**Data for crystals of three elements: calculated mean nearest-neighbour distance, formation energy and density**

Listed here are 11 crystals of three elements with their mean nearest-neighbour distance, formation energy and density. These are calculated values, obtained with SevenNet-0 in SevenNet, not measurements. The mean atomic mass is not a result of the calculations. It follows directly from the chemical formula.

| crystal | structure | mean nearest-neighbour distance (Å) | formation energy (eV/atom) | density (g/cm³) | mean atomic mass (u) |
|---|---|---|---|---|---|
| SnSiO4 | Cmmm | 1.86 | -2.04 | 5.70 | 35.13 |
| ZnNi3N | Pm-3m | 2.03 | -0.16 | 8.07 | 51.09 |
| GaIn2N3 | Cc | 2.04 | -0.11 | 6.52 | 56.90 |
| Sc2Cd3O6 | R3m | 2.16 | -2.11 | 5.31 | 47.56 |
| YGa4N5 | R-3m | 2.19 | -0.33 | 6.72 | 43.78 |
| WMoC2 | Imm2 | 2.20 | -0.09 | 11.98 | 75.95 |
| GaMo2C | P6_3/mmc | 2.29 | -0.22 | 8.39 | 68.41 |
| Nb2AlC | P6_3/mmc | 2.36 | -0.56 | 6.31 | 56.20 |
| InAuS | Cmme | 2.47 | -0.11 | 6.30 | 114.62 |
| Mo2SiGe | Heusler | 2.68 | -0.38 | 8.19 | 73.15 |
| CsPbCl3 | cubic perovskite | 3.11 | -1.61 | 3.92 | 89.29 |

Broadly, the formation energy follows the density: a higher density mostly goes with a higher formation energy. Compare Mo2SiGe with InAuS: the density of Mo2SiGe is higher (8.19 g/cm³ against 6.30 g/cm³), while its formation energy is lower (-0.38 eV/atom against -0.11 eV/atom). This runs against the tendency. The same departure from the tendency also appears for GaMo2C and GaIn2N3: the density of GaMo2C is higher (8.39 g/cm³ versus 6.52 g/cm³), but its formation energy is lower, at -0.22 eV/atom compared with -0.11 eV/atom. Among these crystals the formation energy is highest for WMoC2 and lowest for Sc2Cd3O6, with values of -0.09 eV/atom and -2.11 eV/atom.